### Results for sheets that contain tellurium: electron affinity and band gap

For 14 sheets that contain tellurium, I calculated the electron affinity and band gap with rVV10 as implemented in VASP. The results are collected in the following table.

```
crystal             form  electron affinity (eV)  band gap (eV)
GeBiTe3         3 layers                   4.843            0.3
Sc4Te5Se        2 layers                   4.963            0.4
Cr2SiGeTe6      2 layers                   4.720            0.4
CrSiTe3         2 layers                   4.614            0.5
ThTe3       single layer                   4.991            0.6
SiBiTe3         3 layers                   4.369            0.7
MoTe2           4 layers                   4.123            0.8
YSiTe3          3 layers                   4.886            0.8
SiTe2           2 layers                   4.309            0.8
Bi2Te3      single layer                   4.708            0.8
As2Te2S     single layer                   4.294            0.9
ThTe2I2         2 layers                   4.594            0.9
WTe2            2 layers                   3.832            0.9
WMoTe4          2 layers                   3.928            1.0
```

Crystals with a larger electron affinity tend to have a smaller band gap, although the trend is not without exceptions. The tendency does not hold for YSiTe3 and CrSiTe3. The electron affinity of YSiTe3 is larger (4.886 eV, against 4.614 eV for CrSiTe3). Its band gap is larger (0.8 eV, against 0.5 eV). Likewise, ThTe2I2 does not follow the trend when compared with MoTe2. With an electron affinity of 4.594 eV, ThTe2I2 exceeds the 4.123 eV of MoTe2, while its band gap (0.9 eV) is larger than the 0.8 eV found for MoTe2. I obtain the largest electron affinity for ThTe3, with 4.991 eV, and the smallest for WTe2, with 3.832 eV. The electron affinity of CrSiTe3 (4.614 eV) is close to that of ThTe2I2 (4.594 eV), whereas the band gap is 0.5 eV for CrSiTe3 and 0.9 eV for ThTe2I2.